For 10 point defects in crystals that contain oxygen we calculated the distance to the site's neighbours and maximum gap near the Fermi level with PBE in the unnamed code, and the results are in the table below.

```
crystal	crystal structure	defect	mean distance to neighbours (Å)	max. gap near the Fermi level (eV)
SrCeO3	P3m1	Sc-doped, cell of 30 atoms	2.296	2.0
Zn2SiSnO6	R3	In-doped, cell of 40 atoms	2.132	1.8
MgZn3O4	P3m1	Cl-doped, cell of 32 atoms	2.432	1.1
Mg2ZnCdO4	Amm2	In-doped, cell of 32 atoms	2.101	1.4
Ca2SnO4	Pbam	Sb-doped, cell of 28 atoms	2.162	2.2
Ta2O5	Cmmm	3.33% N	2.090	1.3
HfTiO4	Cm	Nb-doped, cell of 48 atoms	2.042	3.0
La2O3	P-3m1	5.56% P	2.779	2.4
Ga3InO6	Cm	F-doped, cell of 30 atoms	2.164	1.4
TiO2	Pnnm	12.5% H, −1.5% biaxial strain in the (100) plane	2.138	2.0
```

In this table the maximum gap near the Fermi level and the distance to the site's neighbours do not seem to be related in any clear way. La2O3 with 5.56% P comes out with the largest distance to the site's neighbours, at 2.779 Å, while Nb-doped HfTiO4 has the smallest distance to the site's neighbours, at 2.042 Å.